For 11 crystals of space group Cm, the table lists transverse speed of sound and volume per atom. These are calculated values, obtained with PET-OMAD-S in UPET.

| crystal | transverse speed of sound (km/s) | volume per atom (Å³) |
|---|---|---|
| Si4GeSnC6 | 5.5 | 11.465 |
| Si2C | 5.5 | 13.280 |
| Ga4B3P7 | 4.3 | 15.938 |
| InAlN2 | 3.7 | 12.818 |
| Al2Ga2Se3S3 | 2.6 | 20.334 |
| In4As2PN | 2.2 | 23.919 |
| Si2Ge2PbC | 2.0 | 19.343 |
| InB2Bi2As | 2.0 | 21.983 |
| Ga3InBiSb2P | 2.0 | 28.299 |
| Cd4Te3Se | 1.5 | 32.670 |
| HfCu2HgSeS3 | 1.4 | 21.244 |

In most cases a higher transverse speed of sound goes with a smaller volume per atom, although there are exceptions. Take Ga3InBiSb2P and HfCu2HgSeS3, which do not fit: the transverse speed of sound of Ga3InBiSb2P is higher (2.0 km/s, against 1.4 km/s for HfCu2HgSeS3), whilst its volume per atom is larger (28.299 Å³, against 21.244 Å³). In4As2PN is another exception: its transverse speed of sound is higher than that of Si2Ge2PbC (2.2 km/s against 2.0 km/s), yet its volume per atom is larger (23.919 Å³ against 19.343 Å³). Split the table into the 3 crystals that contain silicon and the rest, and the mean transverse speed of sound is 4.3 km/s in the first group and 2.5 km/s in the second.